We calculate the minimum direct gaps of 10 crystals of space group R3c with HSE06, using VASP, and collect the results in the table below. We take the structures from an earlier relaxation with PBEsol. We take the mean atomic mass from the formula, not from the calculations.

| crystal | minimum direct gap (eV) | mean atomic mass (u) |
|---|---|---|
| GaInO3 | 3.46 | 47 |
| YInO3 | 4.25 | 50 |
| ScAlO3 | 6.85 | 24 |
| ScGaO3 | 5.71 | 33 |
| AlInO3 | 4.13 | 38 |
| LiNbO3 | 4.90 | 30 |
| ScInO3 | 4.43 | 42 |
| YScO3 | 6.32 | 36 |
| NaTaSe3 | 1.09 | 88 |
| NaBiO3 | 1.38 | 56 |

Most crystals that have a larger minimum direct gap show a lower mean atomic mass. One departure is seen for YScO3, whose minimum direct gap of 6.32 eV is larger than the 4.90 eV of LiNbO3, while its mean atomic mass of 36 u is higher than the 30 u of LiNbO3.